## Calculated values: shear modulus, Debye temperature and longitudinal speed of sound of crystals that contain oxygen

The following table gives calculated shear modulus, Debye temperature and longitudinal speed of sound for 18 crystals that contain oxygen. The calculations used PET-MAD-S 1.6 as implemented in UPET 0.3.1. The mean atomic mass is determined by the formula and is independent of the calculations.

| crystal | structure | shear modulus (GPa) | elastic Debye temperature (K) | mean atomic mass (u) | longitudinal speed of sound (km/s) |
|---|---|---|---|---|---|
| TiO2 | P3_221 | 15.12 | 324 | 26.62 | 6.53 |
| GaPO4 | I-4 | 20.32 | 344 | 27.45 | 4.16 |
| BaSeO3 | P2_1/m | 26.25 | 292 | 52.86 | 4.11 |
| NaLiVBiO6 | R3 | 35.31 | 370 | 38.58 | 4.31 |
| Ca4S3O | Pm-3m | 47.53 | 502 | 34.06 | 6.96 |
| BiSbO4 | Cmmm | 56.03 | 373 | 65.79 | 5.42 |
| NbVCO | P3m1 | 84.61 | 536 | 42.96 | 7.19 |
| Sr2VInO6 | P4/mmm | 86.57 | 553 | 43.70 | 6.86 |
| AgWO3 | cubic perovskite | 87.63 | 444 | 67.94 | 6.13 |
| GaCo2CuO4 | C2/m | 89.13 | 569 | 39.39 | 6.75 |
| Mg4As2O9 | P-3c1 | 97.06 | 724 | 26.07 | 8.11 |
| HfSiGePbO8 | P-1 | 108.83 | 559 | 51.20 | 6.83 |
| BaSrTi2O6 | Fm-3m | 114.40 | 644 | 41.67 | 7.60 |
| WO3 | ReO3 type | 117.53 | 568 | 57.96 | 7.33 |
| OsO3 | ReO3 type | 129.33 | 581 | 59.56 | 7.35 |
| TiGeO4 | Cmmm | 133.30 | 783 | 30.75 | 8.86 |
| Hf2SiGeO8 | C2/m | 136.16 | 635 | 48.81 | 7.46 |
| WSO6 | R-3 | 138.44 | 698 | 38.99 | 6.92 |

The Debye temperature ranges from 292 K for BaSeO3 to 783 K for TiGeO4. Crystals with a higher shear modulus generally have a higher Debye temperature as well. OsO3 has a higher shear modulus than Mg4As2O9 (129.33 GPa against 97.06 GPa), yet its Debye temperature is lower, at 581 K against 724 K. Averaged over the 3 crystals that contain germanium, the Debye temperature is 659 K, compared with 501 K for the remaining entries.